Table of densities of states near the Fermi level for crystals that contain antimony

Ran 6 crystals that contain antimony in Elk with WC. The table lists the resulting densities of states near the Fermi level. Before these runs, all structures were relaxed with PBE. Not computed: mean atomic mass. It is fixed by the formula.

```
crystal        DOS within 0.2 eV of the Fermi level (states/eV per atom)  mean atomic mass (u)
Ti3Sb (Pm-3n)                                                      1.710                  66.3
In2SbP (R-3m)                                                      0.494                  95.6
Ga2SbP (R-3m)                                                      0.444                  73.0
GaSb (Immm)                                                        0.411                  95.7
GaSb (I-4m2)                                                       0.407                  95.7
Al2SbP (R-3m)                                                      0.384                  51.7
```

Density of states near the Fermi level and mean atomic mass do not follow each other here in any clear way. The density of states near the Fermi level of Ti3Sb is the highest here, 1.710 states/eV per atom. That of Al2SbP is the lowest, 0.384 states/eV per atom.